## Crystals of space group I4/mmm that contain oxygen: effective electron mass, minimum direct gap and mean nearest-neighbour distance

This table holds effective electron mass, minimum direct gap and mean nearest-neighbour distance for 9 crystals of space group I4/mmm that contain oxygen. The values come from r2SCAN calculations run in GPAW.

| crystal | electron mass (mₑ) | minimum direct gap (eV) | mean nearest-neighbour distance (Å) |
|---|---|---|---|
| CaO2 | 1.3 | 3.7 | 1.810 |
| SrO2 | 0.6 | 3.5 | 1.860 |
| BaO2 | 0.6 | 2.6 | 1.892 |
| Y2MgO4 | 0.5 | 3.6 | 2.029 |
| SrLi2Ta2O7 | 0.4 | 3.2 | 2.034 |
| Na2HgO2 | 0.7 | 2.2 | 2.122 |
| RbAgO | 0.6 | 1.9 | 2.310 |
| Sc2TeO2 | 1.5 | 2.0 | 2.333 |
| Y2TeO2 | 1.7 | 2.8 | 2.477 |

The mean nearest-neighbour distance ranges from 1.810 Å for CaO2 up to 2.477 Å for Y2TeO2. There is a tendency for the minimum direct gap to be smaller in crystals whose mean nearest-neighbour distance is larger. Compare SrLi2Ta2O7 with BaO2. With 2.034 Å, SrLi2Ta2O7 has a larger mean nearest-neighbour distance than BaO2 (1.892 Å), and still its minimum direct gap of 3.2 eV is larger than that of BaO2, which is 2.6 eV. Replacing one element by its heavier group neighbours, as in CaO2 1.810 Å, SrO2 1.860 Å, BaO2 1.892 Å, increases the mean nearest-neighbour distance each time.